**Young's modulus, longitudinal speed of sound and mean nearest-neighbour distance for a set of crystals of space group Immm that contain oxygen**

Calculated values of Young's modulus, longitudinal speed of sound and mean nearest-neighbour distance are reported here for 11 crystals of space group Immm that contain oxygen. All calculations used PBEsol as implemented in VASP 6.6.1.

| crystal | Young's modulus (GPa) | longitudinal speed of sound (km/s) | mean nearest-neighbour distance (Å) |
|---|---|---|---|
| Si3GeO8 | 455.2 | 10.47 | 1.78 |
| HfSi2SnO8 | 335.0 | 7.99 | 1.84 |
| Hf3SnO8 | 262.3 | 6.34 | 2.07 |
| HfSn3O8 | 236.4 | 6.55 | 2.07 |
| Li2TiO3 | 235.2 | 8.59 | 1.97 |
| Ge3PbO8 | 214.6 | 6.45 | 1.92 |
| WSn3O8 | 207.7 | 5.99 | 2.02 |
| Li2NiO2 | 140.5 | 6.90 | 1.90 |
| Ba2PdO3 | 123.3 | 4.83 | 2.23 |
| Li2PtO2 | 122.6 | 4.61 | 1.96 |
| Sr2PbO3 | 106.5 | 4.38 | 2.31 |

The largest mean nearest-neighbour distance in the table belongs to Sr2PbO3 (2.31 Å), the smallest to Si3GeO8 (1.78 Å). A higher longitudinal speed of sound mostly goes with a smaller mean nearest-neighbour distance in this table. HfSn3O8 and Li2PtO2 do not follow this tendency. HfSn3O8 has the higher longitudinal speed of sound (6.55 km/s against 4.61 km/s), but its mean nearest-neighbour distance is larger (2.07 Å against 1.96 Å).